Here we gather the calculated lattice parameter a and elastic constant C11 of 10 crystals with the antifluorite structure. Every value was obtained with PBEsol using VASP.

| crystal | a (Å) | C11 (GPa) |
|---|---|---|
| Ru2P | 5.49 | 457.50 |
| Zn2Au | 5.99 | 94.61 |
| Ti2Pt | 6.04 | 195.23 |
| Mg2Si | 6.32 | 119.20 |
| Cd2Pt | 6.34 | 118.86 |
| Li2Pb | 6.57 | 17.16 |
| Rb2O | 6.70 | 62.98 |
| Rb2S | 7.68 | 31.30 |
| Rb2Se | 7.96 | 26.74 |
| Rb2Te | 8.44 | 21.07 |

A general trend links the two properties, in that a larger lattice parameter a usually comes with a lower elastic constant C11. Mg2Si and Zn2Au run against this tendency. Mg2Si has the larger lattice parameter a (6.32 Å against 5.99 Å), while its elastic constant C11 of 119.20 GPa is higher than the 94.61 GPa of Zn2Au. The same reversal appears when Rb2S is compared with Li2Pb. The lattice parameter a of Rb2S, 7.68 Å, is larger than that of Li2Pb, 6.57 Å, whereas the elastic constant C11 of Rb2S is higher, at 31.30 GPa against 17.16 GPa. Rb2Te stands out with a lattice parameter a of 8.44 Å, the largest in the table, while the lattice parameter a of Ru2P, at 5.49 Å, is the smallest.